Table: lattice parameter a and transverse speed of sound of crystals of space group P3m1 that contain carbon

Below are lattice parameter a and transverse speed of sound of 9 crystals of space group P3m1 that contain carbon. All values come from MACE-MPA-0 calculations run in MACE.

| crystal | a (Å) | transverse speed of sound (km/s) |
|---|---|---|
| HfW5CN5 | 2.876 | 3.30 |
| VW2Mo3C6 | 2.878 | 4.20 |
| TaV2CN2 | 2.893 | 2.98 |
| TaNb2CN2 | 2.992 | 3.56 |
| ZrMoCN | 3.097 | 3.63 |
| VSi3C4 | 3.112 | 5.45 |
| HfMoC | 3.114 | 2.17 |
| TaNb3SiC3 | 3.185 | 3.80 |
| GePb2C | 4.072 | 1.47 |

GePb2C has the largest lattice parameter a (4.072 Å), HfW5CN5 the smallest (2.876 Å). In this set, the transverse speed of sound does not follow the lattice parameter a in any clear way. For VSi3C4 and HfMoC the lattice parameter a is close, 3.112 Å against 3.114 Å, while the transverse speed of sound clearly differs, 5.45 km/s against 2.17 km/s.